## A survey of degree of spin polarisation near the Fermi level and maximum atomic spin moment in crystals that contain oxygen

Listed below are 7 crystals that contain oxygen together with their degree of spin polarisation near the Fermi level and maximum atomic spin moment, as calculated with r2SCAN in the unnamed plane-wave code. These calculations start from structures previously relaxed with PBEsol. Only the mean atomic mass is not a calculated quantity here. It is determined by the chemical formula.

```
crystal    structure  degree of spin polarisation (%)  mean atomic mass (u)  max. spin moment of an atom (μB)
Ba2VBiO6          Pm                             73.4                  63.1                             0.386
NbRu2PbO6     P4/mmm                             90.9                  59.8                             0.862
CdCu2SnO4      P-3m1                             76.8                  52.8                             0.190
MoO2          rutile                            100.0                  42.6                             1.160
Y2TiCoO6       Fm-3m                             84.6                  38.1                             0.804
MgFeO2          R-3m                            100.0                  28.0                             3.492
MgCrO2          R-3m                             84.1                  27.1                             3.082
```

As a rule, crystals with a larger maximum atomic spin moment also tend to have a higher degree of spin polarisation near the Fermi level, though the tendency is not strict. A counterexample is provided by MgCrO2 and NbRu2PbO6. With a maximum atomic spin moment of 3.082 μB, MgCrO2 lies above NbRu2PbO6 at 0.862 μB, but its degree of spin polarisation near the Fermi level, at 84.1 %, is lower than the 90.9 % found for NbRu2PbO6. The maximum atomic spin moment spans a range from 0.190 μB for CdCu2SnO4 to 3.492 μB for MgFeO2.